### Results for crystals of space group R3m: band gaps

Below are the band gaps of 10 crystals of space group R3m. They were calculated, not measured. The method was LDA, and the program was ABINIT. The calculations used structures relaxed earlier with rev-vdW-DF2. The mean atomic mass is not a result of the calculations. It follows from the formula.

```
crystal	mean atomic mass (u)	band gap (eV)
BSbN2	40	0.000
CuPbTeS	108	0.000
InPO3	39	0.805
WS2	83	0.944
AgPO3	37	1.051
BAsN2	28	1.328
SnPbI2Br2	123	1.944
ScBN2	21	2.448
NaPO3	20	2.625
AlBN2	16	3.111
```

The table shows a tendency. A larger band gap usually comes with a lower mean atomic mass. Compare SnPbI2Br2 with InPO3. SnPbI2Br2 has the larger band gap of the two, 1.944 eV against 0.805 eV. Its mean atomic mass is still higher, 123 u against 39 u. This pair is an exception.